# Worked example: densities of states near the Fermi level of crystals of two elements

The table below lists the calculated densities of states near the Fermi level of 12 crystals of two elements, obtained with PBE in GPAW 26.7.0. Before these calculations, all structures were relaxed with a different method, PBEsol. Keep in mind that the mean atomic mass follows from the formula alone.

```
crystal           DOS within 0.2 eV of the Fermi level (states/eV per atom)  mean atomic mass (u)
W4Mo (R-3m)                                                           0.456                166.26
TiSi2 (Fddd)                                                          0.362                 34.68
TaMo4 (R-3m)                                                          0.477                112.95
RhGe (Pnma)                                                           0.435                 87.77
NbNi4 (I4/m)                                                          1.105                 65.54
InAu (CsCl type)                                                      0.446                155.89
ZnPt (P2_13)                                                          0.397                130.23
ZrBe5 (P6/mmm)                                                        0.252                 22.71
CoP (Pnma)                                                            0.496                 44.95
YNi (Pnma)                                                            0.742                 73.80
Zr2Ta3 (R-3m)                                                         1.626                145.06
PtBi2 (P31m)                                                          0.390                204.35
```

Plotted against each other, mean atomic mass and density of states near the Fermi level would show no clear trend in this table. The density of states near the Fermi level ranges from 0.252 states/eV per atom for ZrBe5 up to 1.626 states/eV per atom for Zr2Ta3.